For 8 crystals of three elements, the table gives the shortest interatomic distance, bulk modulus and volume per atom as calculated with PBE in the unnamed plane-wave code. The mean atomic mass comes from the formula alone, not from the calculations.

```
crystal          structure  shortest distance (Å)  bulk modulus (GPa)  volume per atom (Å³)  mean atomic mass (u)
MgAl2O4             spinel                   1.94                 181                   9.7                 20.32
HfSiO4            I4_1/amd                   1.64                 210                  11.1                 45.10
SrVO3     cubic perovskite                   1.93                 181                  11.5                 37.31
BaSnO3    cubic perovskite                   2.09                 133                  14.6                 60.81
BaZrO3    cubic perovskite                   2.11                 150                  15.1                 55.31
CuInS2        chalcopyrite                   2.33                  65                  21.8                 60.62
In3SbTe2              Immm                   3.05                  43                  30.2                120.24
CsSnI3    cubic perovskite                   3.14                  15                  49.3                126.46
```

A higher bulk modulus generally goes with a smaller shortest interatomic distance. Compare BaZrO3 with BaSnO3: the bulk modulus is 150 GPa and 133 GPa, so BaZrO3 has the higher bulk modulus. The shortest interatomic distance of BaZrO3 (2.11 Å) is nevertheless larger than that of BaSnO3 (2.09 Å). Averaged over the 5 crystals that contain oxygen, the shortest interatomic distance is 1.94 Å. Averaged over the others, it is 2.84 Å.